The table lists bulk modulus and elastic constant C11 for 13 crystals of three elements, calculated with PBEsol in the unnamed plane-wave code.

| crystal | bulk modulus (GPa) | C11 (GPa) |
|---|---|---|
| Zn2TeSe (R3m) | 56.19 | 96.1 |
| HfTi3N4 (Pm-3m) | 290.82 | 645.9 |
| RbTlTe2 (P6_3/mmc) | 25.39 | 30.9 |
| Y3Mg2Zn (P-3m1) | 48.80 | 94.3 |
| Sc4GaPt3 (R-3m) | 131.73 | 200.6 |
| YSc4N5 (R-3m) | 201.17 | 401.9 |
| ZrAlNi2 (P6_3/mmc) | 162.70 | 260.5 |
| Zn2SeO (P-4m2) | 94.15 | 158.3 |
| LuScO3 (R-3c) | 140.95 | 263.0 |
| MgHg4Se5 (I-4m2) | 50.32 | 75.5 |
| Hg5Se2S3 (I-4m2) | 56.57 | 83.3 |
| SrGa2Ir3 (P6/mmm) | 167.99 | 258.4 |
| Ti2AlW (P4/mmm) | 153.64 | 254.4 |

Crystals with a higher elastic constant C11 tend to have a higher bulk modulus. Not every pair fits. Although the elastic constant C11 of LuScO3 is higher than that of SrGa2Ir3 (263.0 GPa, 258.4 GPa), its bulk modulus, 140.95 GPa, is lower than the 167.99 GPa of SrGa2Ir3. The bulk modulus ranges from 25.39 GPa for RbTlTe2 to 290.82 GPa for HfTi3N4.